The table below lists the surface energy, electron affinity and band gap of 7 films that contain lead. All values were calculated with PBE in GPAW.

```
crystal,crystal structure,film,surface energy (J/m²),electron affinity (eV),band gap (eV)
LiPbIO(010),C2/m,6.1 Å,0.29,2.50,2.902
PbSe(110),rock salt,8.8 Å,0.24,3.56,1.137
Pb5SeS4(010),C2/m,4.3 Å,0.17,3.11,1.724
Pb4TeS3(100),C2/m,7.1 Å,0.51,4.78,0.444
CsPbI3(010),Pnma,7.3 Å,0.14,3.40,2.756
Cd4PbSe5(100),Imm2,4.4 Å,0.19,3.57,2.090
MgBe2Pb2S5(100),C2/m,6.4 Å,0.09,4.62,0.743
```

The band gap was largest for LiPbIO(010), at 2.902 eV, and smallest for Pb4TeS3(100), at 0.444 eV. On the whole, the band gap decreased as the electron affinity increased, so that crystals with a larger electron affinity mostly had a smaller band gap. This did not hold for CsPbI3(010) and Pb5SeS4(010). The electron affinity of CsPbI3(010), 3.40 eV, exceeded that of Pb5SeS4(010), 3.11 eV, but the band gap of CsPbI3(010) was larger, at 2.756 eV against 1.724 eV. A mean band gap of 0.970 eV was found for the 3 crystals that contain sulfur, and one of 2.221 eV for the rest.